Values of mean nearest-neighbour distance, isotopically pure lattice thermal conductivity at 300 K and minimum direct gap in a set of crystals that contain zinc

All entries in the table come from r2SCAN calculations in VASP and give the mean nearest-neighbour distance, isotopically pure lattice thermal conductivity at 300 K and minimum direct gap of 6 crystals that contain zinc.

\begin{tabular}{lrrr}
\hline
crystal & mean nearest-neighbour distance (Å) & lattice thermal conductivity at 300 K, single isotopes (W/(m K)) & minimum direct gap (eV) \\
\hline
NaZnP (P4/nmm) & 2.64 & 3 & 1.21 \\
Zn3TeS2 (I-4m2) & 2.41 & 13 & 1.67 \\
MgZn2S3 (R3m) & 2.35 & 16 & 2.98 \\
Zn2BeSe2S (Imm2) & 2.31 & 16 & 2.65 \\
ZnO (rock salt) & 2.14 & 12 & 2.93 \\
Mg2ZnO3 (I4/mmm) & 2.10 & 21 & 4.20 \\
\hline
\end{tabular}

A larger minimum direct gap mostly goes with a smaller mean nearest-neighbour distance, though not in every case. Compared with Zn2BeSe2S, MgZn2S3 has a larger minimum direct gap (2.98 eV versus 2.65 eV) and yet a larger mean nearest-neighbour distance (2.35 Å versus 2.31 Å). Mg2ZnO3 has the largest minimum direct gap (4.20 eV) and NaZnP the smallest minimum direct gap (1.21 eV).